# Maximum gap near the Fermi level and maximum atomic spin moment across point defects in crystals that contain zirconium

This table covers 6 point defects in crystals that contain zirconium and gives maximum gap near the Fermi level and maximum atomic spin moment for each. The values come from PBE calculations run in GPAW. The structures were relaxed beforehand with r2SCAN.

```
crystal    crystal structure                      defect  max. gap near the Fermi level (eV)  max. spin moment of an atom (μB)
ZrO2                  Pca2_1                     12.5% N                                2.12                               0.3
ZrHf3O8                I-42m  Cu-doped, cell of 24 atoms                                3.55                               0.4
Zr3HfO8                 Amm2  Nb-doped, cell of 24 atoms                                3.24                               0.7
Zr3GeO8                I-42m  Ta-doped, cell of 24 atoms                                3.54                               0.6
ZrHfGe2O8                I-4  In-doped, cell of 24 atoms                                3.98                               0.1
Zr2HfTiO8               C222                     12.5% N                                1.49                               0.3
```

Here the maximum gap near the Fermi level of a crystal does not help to predict its maximum atomic spin moment. Nb-doped Zr3HfO8 has the largest maximum atomic spin moment in the table, 0.7 μB. In-doped ZrHfGe2O8 has the smallest maximum atomic spin moment, 0.1 μB.